## Exercise: elastic constant C44, elastic constant C12 and elastic constant C11 across crystals that contain cadmium

Consider 6 crystals that contain cadmium. For each of them, elastic constant C44, elastic constant C12 and elastic constant C11 were calculated with revPBE+D3(BJ), using SIESTA, and the results are collected in the table.

\begin{tabular}{lrrr}
\hline
crystal & C44 (GPa) & C12 (GPa) & C11 (GPa) \\
\hline
ZnCd2Te2Se (P3m1) & 8.8 & 40 & 69.88 \\
CdSe (wurtzite) & 9.1 & 49 & 65.62 \\
CdTe (wurtzite) & 9.2 & 41 & 56.62 \\
CdS (wurtzite) & 10.3 & 53 & 74.66 \\
Cd3Se2S (I-4m2) & 17.1 & 37 & 74.77 \\
Al2CdS4 (spinel) & 55.0 & 80 & 107.47 \\
\hline
\end{tabular}

If the rows are compared pairwise, the one with the higher elastic constant C11 usually also has the higher elastic constant C44. Against the tendency, ZnCd2Te2Se combines a higher elastic constant C11 than CdTe (69.88 GPa against 56.62 GPa) with an elastic constant C44 that is lower (8.8 GPa against 9.2 GPa). Going down a group for a single element gives the series CdS 74.66 GPa, CdSe 65.62 GPa, CdTe 56.62 GPa, along which the elastic constant C11 decreases at every step.